Band gap and electron affinity across films that contain zirconium

For 11 films that contain zirconium we have calculated the band gap and electron affinity with HSE06@PBE, and the runs were done in GPAW 26.7.0. The results are tabulated below. These runs used structures relaxed previously with PBE.

| crystal | crystal structure | film | band gap (eV) | electron affinity (eV) |
|---|---|---|---|---|
| ZrO2(001) | P4_2/mnm | 8.2 Å | 4.98 | 1.4 |
| Zr2HfO6(010) | – | 8 Å, Hf at the surface | 3.49 | 1.6 |
| ZrHfO4(010) | Pmmn | 7.2 Å | 5.47 | 1.7 |
| MgZrO3(11-20) | R3c | 5.3 Å | 5.71 | 1.8 |
| Sr2ZrSnO6(100) | I4/m | 5.8 Å | 4.53 | 2.1 |
| Li2ZrO3(010) | C2/c | 4.5 Å | 3.64 | 2.2 |
| ZrSO(001) | P2_13 | 11.5 Å | 3.24 | 2.3 |
| Zr5Se2O8(001) | – | 14 Å, Se at the surface | 3.01 | 3.8 |
| Zr2SiSnO8(100) | I-4m2 | 3.4 Å | 4.08 | 3.8 |
| ZrSiO4(110) | F-43m | 8.8 Å | 2.78 | 4.4 |
| Zr3S2O4(100) | – | 7 Å, S at the surface | 2.60 | 4.6 |

Where the electron affinity is larger, the band gap is mostly smaller, though not in every case. Sr2ZrSnO6(100) goes against this: its electron affinity is larger than that of Zr2HfO6(010) (2.1 eV against 1.6 eV), yet its band gap is larger (4.53 eV against 3.49 eV). Of the crystals listed, MgZrO3(11-20) has the largest band gap, at 5.71 eV, whilst Zr3S2O4(100) has the smallest, at 2.60 eV.